### Results for crystals of space group C2/m: shear modulus, minimum optical phonon frequency and volume per atom

We computed shear modulus, minimum optical phonon frequency and volume per atom with PET-OMat-S in UPET 0.3.1 for 9 crystals of space group C2/m, and the table gives the results.

| crystal | shear modulus (GPa) | min. optical phonon at Γ (cm⁻¹) | volume per atom (Å³) |
|---|---|---|---|
| FeNi7 | 96.8 | 143 | 10.863 |
| CoNi6 | 96.7 | 134 | 10.773 |
| W2MoSi6 | 160.5 | 122 | 13.643 |
| Ni4ReMo | 108.2 | 109 | 12.163 |
| HfTa2CrW2 | 69.5 | 85 | 17.307 |
| Sn6C5 | 62.9 | 74 | 15.548 |
| Pb2SeS | 24.5 | 20 | 28.526 |
| Ag2GePbS4 | 18.2 | -77 | 20.331 |
| ZrTi2Mo2N5 | 91.1 | -96 | 10.393 |

The minimum optical phonon frequency and the shear modulus move in the same direction for most of these crystals, with a higher minimum optical phonon frequency generally meaning a higher shear modulus. The tendency does not hold for FeNi7 and W2MoSi6. The minimum optical phonon frequency is 143 cm⁻¹ for FeNi7 and 122 cm⁻¹ for W2MoSi6, while the shear modulus is 96.8 GPa and 160.5 GPa respectively, so the shear modulus of FeNi7 is lower.

The same thing happens with CoNi6 and Ni4ReMo. Here CoNi6 has the higher minimum optical phonon frequency, 134 cm⁻¹ against 109 cm⁻¹, yet its shear modulus is lower: 96.7 GPa for CoNi6 and 108.2 GPa for Ni4ReMo. Of all entries, W2MoSi6 has the highest shear modulus, at 160.5 GPa, and Ag2GePbS4 the lowest, at 18.2 GPa. Keep in mind that the table lists imaginary frequencies as negative numbers. If one shows up, the structure is not stable as it stands.